Below you will find mean nearest-neighbour distance, electron affinity and minimum direct gap of 7 films with (001) faces. The numbers come from PBEsol calculations run in Quantum ESPRESSO.

<table>
<tr><th>crystal</th><th>crystal structure</th><th>film</th><th>mean nearest-neighbour distance (Å)</th><th>electron affinity (eV)</th><th>minimum direct gap (eV)</th></tr>
<tr><td>MgTi2O5(001)</td><td>Cmcm</td><td>5.0 Å</td><td>1.81</td><td>3.2</td><td>3.1</td></tr>
<tr><td>GaInO3(001)</td><td>C2/m</td><td>17.7 Å</td><td>1.90</td><td>5.9</td><td>0.7</td></tr>
<tr><td>ZrTiO4(001)</td><td>P2/c</td><td>7.6 Å</td><td>1.92</td><td>3.7</td><td>2.5</td></tr>
<tr><td>YNbO4(001)</td><td>P2/c</td><td>13.1 Å</td><td>1.94</td><td>3.9</td><td>3.5</td></tr>
<tr><td>SnO2(001)</td><td>rutile</td><td>9.6 Å</td><td>2.01</td><td>6.0</td><td>0.6</td></tr>
<tr><td>ZrS2(001)</td><td>P2_1/c</td><td>9.3 Å</td><td>2.45</td><td>4.3</td><td>1.2</td></tr>
<tr><td>KCl(001)</td><td>rock salt</td><td>9.4 Å</td><td>3.10</td><td>1.2</td><td>5.0</td></tr>
</table>

Of all the crystals listed, KCl(001) has the largest mean nearest-neighbour distance (3.10 Å) and MgTi2O5(001) the smallest (1.81 Å). There is no obvious pattern connecting mean nearest-neighbour distance with minimum direct gap in the table.